Young's modulus, Debye temperature and mean nearest-neighbour distance of crystals of space group Pmmm

The table lists Young's modulus, Debye temperature and mean nearest-neighbour distance for 12 crystals of space group Pmmm. All values were calculated with PBEsol in the unnamed plane-wave code.

```
crystal,Young's modulus (GPa),elastic Debye temperature (K),mean nearest-neighbour distance (Å)
ZrTa3C4,540.05,617.9,2.23
MnFeNi5Pt,277.90,463.9,2.47
Zn2NiCu,140.91,356.7,2.52
MnZnNiRh,192.19,399.4,2.53
TiIrSi2,101.48,281.2,2.60
Co2Cu2AgAuSn2,136.83,291.0,2.64
CoCuAuSn,138.62,277.3,2.65
NiCu2Pd3Sn2,131.82,293.2,2.68
NiCuPd4Sn2,162.53,319.3,2.68
Ti2ZnSn,158.22,387.2,2.76
Ca3SnSe4,78.17,296.0,2.94
Pb2TeSe,70.50,193.2,3.09
```

- The trend is positive. A higher Young's modulus usually comes with a higher Debye temperature.
- CoCuAuSn goes against this trend. Its Young's modulus is higher than that of Ca3SnSe4, 138.62 GPa against 78.17 GPa. Yet its Debye temperature is lower, 277.3 K against 296.0 K.
- The highest Young's modulus belongs to ZrTa3C4, at 540.05 GPa. The lowest belongs to Pb2TeSe, at 70.50 GPa.